This table covers 10 crystals of two elements. The columns give Fermi velocity and density, calculated with PBE using Quantum ESPRESSO.

```
crystal   structure  mean Fermi velocity (×10⁵ m/s)  density (g/cm³)
Ti3Nb    Cu3Au type                            3.36              5.6
CoSi      rock salt                            4.24              5.7
BAs       rock salt                           12.39              5.8
Li2Au           R3m                            8.37              6.7
ZnCu2        I4/mmm                           10.82              8.5
NbCo      CsCl type                            3.54              8.6
HfGe      rock salt                            4.95             10.4
TiW          P4/mmm                            3.89             11.6
PtBi2     CdI2 type                            8.29             12.2
TaW            Imma                            5.66             17.8
```

TaW has the highest density in the table, at 17.8 g/cm³. Ti3Nb has the lowest, at 5.6 g/cm³. Knowing the density of a crystal here says little about its Fermi velocity.